We calculated the maximum gap near the Fermi level, change in volume per atom, substitution energy and maximum atomic spin moment of 9 point defects in crystals that contain magnesium. The method was r2SCAN+D3(BJ)-ATM, and the runs were done in the unnamed code.

```
crystal    crystal structure                      defect  max. gap near the Fermi level (eV)  change in volume (%)  substitution energy (eV)  max. spin moment of an atom (μB)
MgInAg2F7               Imma  Cd-doped, cell of 44 atoms                               1.971                 -0.84                       2.5                              0.31
Mg2GeO4               spinel  Bi-doped, cell of 56 atoms                               2.004                  2.88                       3.5                              0.18
La2MgGeO6                R-3  In-doped, cell of 40 atoms                               4.815                  3.28                       3.7                              0.07
MgO2                    Pa-3  Na-doped, cell of 48 atoms                               4.498                  1.56                       4.4                              0.06
MgSb2O6             P4_2/mnm   N-doped, cell of 36 atoms                               1.914                  0.77                       4.6                              0.70
MgWO4                   P2/c  Cu-doped, cell of 24 atoms                               1.583                 -0.19                       5.4                              0.72
MgSiO3                  Cmcm  In-doped, cell of 60 atoms                               5.466                  3.54                       6.7                              0.05
MgAl2O4                 Cmcm   H-doped, cell of 70 atoms                               4.422                  0.63                       8.0                              0.10
MgO                rock salt  Re-doped, cell of 54 atoms                               3.408                  0.69                       8.1                              0.61
```

Put the maximum gap near the Fermi level next to the maximum atomic spin moment. Where the maximum gap near the Fermi level is larger, the maximum atomic spin moment is mostly smaller. In-doped La2MgGeO6 and Na-doped MgO2 break the pattern. The maximum gap near the Fermi level of In-doped La2MgGeO6 is larger: 4.815 eV against 4.498 eV. But its maximum atomic spin moment is larger: 0.07 μB against 0.06 μB. In the table, Cu-doped MgWO4 has the largest maximum atomic spin moment. That value is 0.72 μB. At the other end sits In-doped MgSiO3, with 0.05 μB.

We treat the defects as neutral. Each energy assumes the atoms come from or go to the pure elements.